All values in the table are calculated. They cover the elastic constant C11, band gap and mean nearest-neighbour distance of 8 crystals that contain magnesium and come from PBEsol runs in VASP.

| crystal | C11 (GPa) | band gap (eV) | mean nearest-neighbour distance (Å) |
|---|---|---|---|
| Mg4SiSnO8 (P3m1) | 149.8 | 2.9 | 1.863 |
| MgCd3SeS3 (R3m) | 85.8 | 1.3 | 2.495 |
| MgPd3 (Cu3Au type) | 185.1 | 0.0 | 2.761 |
| KMgBi (P4/nmm) | 50.4 | 0.5 | 3.204 |
| MgGa4CdO8 (F-43m) | 222.8 | 2.3 | 2.009 |
| SrMgGe (half-Heusler) | 86.1 | 0.8 | 3.019 |
| LiMgSb (P6_3mc) | 69.5 | 1.0 | 2.848 |
| KMg4As2P (P4/mmm) | 86.8 | 1.1 | 2.755 |

On the whole, the mean nearest-neighbour distance is smaller where the elastic constant C11 is higher. The tendency does not hold for MgPd3 against MgCd3SeS3: the elastic constant C11 is higher for MgPd3 (185.1 GPa against 85.8 GPa), whereas its mean nearest-neighbour distance is larger (2.761 Å against 2.495 Å). The highest elastic constant C11 belongs to MgGa4CdO8 (222.8 GPa), the lowest elastic constant C11 to KMgBi (50.4 GPa).